# Computed volume per atom, net spin moment per atom and density for crystals of space group Pmm2

The table gives the volume per atom, net spin moment per atom and density of 6 crystals of space group Pmm2, all of which I computed at the PBE level using the unnamed plane-wave code.

```
crystal,volume per atom (Å³),net moment per atom (μB),density (g/cm³)
Ti11VO24,12.9,0.0,3.427
TaNb2Co8Ni,12.1,0.3,10.247
Fe3Co3P4,11.7,0.4,6.631
AlGaCo2Ag2O6,11.7,0.5,6.230
Co11Ru,11.2,1.5,9.294
Co5Rh,11.6,1.5,9.513
```

Of all entries, Ti11VO24 has the largest volume per atom (12.9 Å³) and Co11Ru the smallest (11.2 Å³). A larger volume per atom mostly goes along with a smaller net spin moment per atom in this set.